Logged here are 20 crystals of space group R-3m that contain cadmium with their mean nearest-neighbour distance and density, computed at the PET-OMat-S level using UPET. No calculation was needed for the mean atomic mass, which is fixed by the formula.

| crystal | mean nearest-neighbour distance (Å) | mean atomic mass (u) | density (g/cm³) |
|---|---|---|---|
| K4CdAs2 | 3.03 | 60 | 2.5 |
| K2CdSe2O6 | 1.99 | 40 | 3.9 |
| MgCdS2 | 2.67 | 50 | 4.3 |
| Cd2PCl | 2.77 | 73 | 5.2 |
| CdGeN2 | 1.89 | 53 | 5.2 |
| Cd6AsP3 | 2.72 | 84 | 5.5 |
| Cd2SbCl | 2.99 | 96 | 5.7 |
| MgCd3Se4 | 2.84 | 85 | 6.1 |
| Cd2TeS | 2.87 | 96 | 6.4 |
| CdSnTe2 | 3.11 | 122 | 6.6 |
| ZnCd3Se4 | 2.81 | 90 | 6.6 |
| TiCdN2 | 2.19 | 47 | 6.7 |
| Cd4SnTe5 | 3.07 | 121 | 6.8 |
| CdNiO2 | 2.20 | 51 | 7.4 |
| CdNiTe2 | 2.76 | 107 | 7.6 |
| CdPb3Se4 | 3.03 | 131 | 7.7 |
| PrCd3 | 3.19 | 120 | 8.0 |
| CdFe6Si | 2.40 | 59 | 8.0 |
| CdFe2Co4Si | 2.39 | 61 | 8.4 |
| Zn4CdAu2Pd | 2.68 | 109 | 11.2 |

There is a general tendency in the table for a higher mean atomic mass to go with a larger mean nearest-neighbour distance, although it does not hold for every pair. It does not hold for Zn4CdAu2Pd against K4CdAs2: mean atomic mass 109 u against 60 u, but mean nearest-neighbour distance 2.68 Å against 3.03 Å, so the mean nearest-neighbour distance of Zn4CdAu2Pd is smaller. Mean atomic mass hardly separates K4CdAs2 from CdFe2Co4Si (60 u and 61 u), whereas mean nearest-neighbour distance does so clearly (3.03 Å and 2.39 Å).